**Table of density, shear modulus and linear thermal expansion coefficient at 300 K for crystals of three elements**

This page lists the density, shear modulus and linear thermal expansion coefficient at 300 K of 12 crystals of three elements. I calculated all values with PBEsol in VASP.

| crystal | structure | density (g/cm³) | shear modulus (GPa) | linear thermal expansion at 300 K (×10⁻⁶/K) |
|---|---|---|---|---|
| TiVC2 | P4/mmm | 5.49 | 212.72 | 7 |
| Al3BN4 | P-43m | 3.32 | 145.49 | 3 |
| Ti3InC | Pm-3m | 6.06 | 99.90 | 7 |
| LiAg2Ge | Heusler | 7.84 | 27.12 | 23 |
| Sc2AlN3 | I4/mmm | 4.24 | 166.36 | 11 |
| BaAuAs | P6_3/mmc | 8.54 | 33.48 | 15 |
| BPS4 | I-4 | 2.54 | 28.37 | 9 |
| Sc3AlIr4 | Im-3m | 12.50 | 90.82 | 8 |
| CsRb3Cl4 | Pm-3m | 3.00 | 7.80 | 38 |
| Zn4SeO3 | P-43m | 5.75 | 33.63 | 6 |
| LiHF2 | R-3m | 2.27 | 19.51 | 34 |
| Cu2IBr | P-4m2 | 5.77 | 14.66 | 13 |

Sorting by linear thermal expansion coefficient at 300 K puts the crystals roughly, but not exactly, in order of falling shear modulus. One case against the trend: for Sc2AlN3 the linear thermal expansion coefficient at 300 K is 11 ×10⁻⁶/K and the shear modulus is 166.36 GPa, for Zn4SeO3 the linear thermal expansion coefficient at 300 K is 6 ×10⁻⁶/K and the shear modulus is 33.63 GPa. The larger linear thermal expansion coefficient at 300 K here comes with the higher shear modulus.